**Calculated Poisson's ratio and c-axis lattice thermal conductivity at 300 K of crystals of space group P3m1**

Calculations with PBEsol in Quantum ESPRESSO gave the Poisson's ratio and c-axis lattice thermal conductivity at 300 K shown here. The table contains 8 crystals of space group P3m1.

<table>
<tr><th>crystal</th><th>Poisson's ratio</th><th>c-axis lattice thermal conductivity at 300 K (W/(m K))</th></tr>
<tr><td>ZrSiC2</td><td>0.36</td><td>22.3</td></tr>
<tr><td>MgZn2O3</td><td>0.36</td><td>25.8</td></tr>
<tr><td>Al2SbAs</td><td>0.27</td><td>22.0</td></tr>
<tr><td>B2PN</td><td>0.17</td><td>58.3</td></tr>
<tr><td>YAlN2</td><td>0.36</td><td>19.4</td></tr>
<tr><td>ZrGeC2</td><td>0.34</td><td>27.9</td></tr>
<tr><td>AlBPN</td><td>0.22</td><td>128.1</td></tr>
<tr><td>Al2GaN3</td><td>0.26</td><td>78.8</td></tr>
</table>

The c-axis lattice thermal conductivity at 300 K and the Poisson's ratio tend to move in opposite directions. Where the c-axis lattice thermal conductivity at 300 K is higher, the Poisson's ratio is mostly lower. MgZn2O3 and Al2SbAs form an exception. The c-axis lattice thermal conductivity at 300 K of MgZn2O3 is 25.8 W/(m K), against 22.0 W/(m K) for Al2SbAs. The Poisson's ratio of MgZn2O3 is 0.36, which is higher than the 0.27 of Al2SbAs. ZrSiC2 and Al2SbAs have nearly the same c-axis lattice thermal conductivity at 300 K, at 22.3 W/(m K) and 22.0 W/(m K). Their values of the Poisson's ratio differ clearly, at 0.36 and 0.27. A mean Poisson's ratio of 0.25 holds for the 4 crystals that contain nitrogen. The remaining crystals give a mean of 0.33.